The following table gathers calculated values of the maximum atomic spin moment and maximum atomic orbital moment for 8 point defects in crystals that contain germanium. All of them come from PBEsol+SOC calculations carried out in VASP 6.6.1. All structures were first relaxed with r2SCAN and then used as they were.

| crystal | crystal structure | defect | max. spin moment of an atom (μB) | max. orbital moment of an atom (μB) |
|---|---|---|---|---|
| Ge3N4 | Fd-3m | Mn-doped, cell of 28 atoms | 2.779 | 0.010 |
| MgGeO3 | R-3 | Mn-doped, cell of 40 atoms | 4.416 | 0.000 |
| GeTe | R3m | 6.25% Cr | 3.663 | 0.011 |
| Fe3Ge | P6_3/mmc | 16.7% Ni | 2.279 | 0.062 |
| Cu2GeO4 | I4_1/amd | Si-doped, cell of 28 atoms | 0.554 | 0.033 |
| Mg2GeO4 | spinel | P-doped, cell of 56 atoms | 0.343 | 0.107 |
| GeO2 | P4_12_12 | Ge vacancy, cell of 23 atoms | 0.813 | 0.001 |
| BaCo2Ge2 | I4/mmm | 25% Zn | 0.649 | 0.063 |

There is a general tendency for the maximum atomic spin moment to be smaller where the maximum atomic orbital moment is larger. Compare GeTe with 6.25% Cr with the Ge vacancy in GeO2. Although GeTe with 6.25% Cr has the larger maximum atomic orbital moment (0.011 μB versus 0.001 μB), its maximum atomic spin moment of 3.663 μB is larger than that of the Ge vacancy in GeO2, which is 0.813 μB. Although Fe3Ge with 16.7% Ni and BaCo2Ge2 with 25% Zn share nearly the same maximum atomic orbital moment (0.062 μB versus 0.063 μB), they differ clearly in maximum atomic spin moment, at 2.279 μB and 0.649 μB.